Here are 13 crystals that contain oxygen with their basal-plane lattice thermal conductivity at 300 K and effective electron mass, all calculated with PBEsol in GPAW 26.7.0.

```
crystal	structure	basal-plane lattice thermal conductivity at 300 K (W/(m K))	electron mass (mₑ)
CaCO3	R-3c	2.90	1.75
SiO2	P3_121	4.19	0.49
SiO2	I-42d	10.60	0.54
MgCO3	R-3c	15.64	1.16
MgZnO2	P4/mmm	18.60	0.24
SiGeO4	P-42_1m	32.16	0.34
SnO2	rutile	32.68	0.19
Al2O3	R-3c	34.03	0.38
AlAgO2	P6_3/mmc	46.98	0.49
NaCoO2	R-3m	48.58	1.08
BPO4	I-4	51.60	0.57
AlCuO2	P6_3/mmc	54.06	0.67
AlCuO2	R-3m	55.84	0.67
```

Between the basal-plane lattice thermal conductivity at 300 K and the effective electron mass, this table shows no clear relation. Of the crystals in the table, 4 contain aluminium. Their mean basal-plane lattice thermal conductivity at 300 K is 47.73 W/(m K), against 24.11 W/(m K) for the others.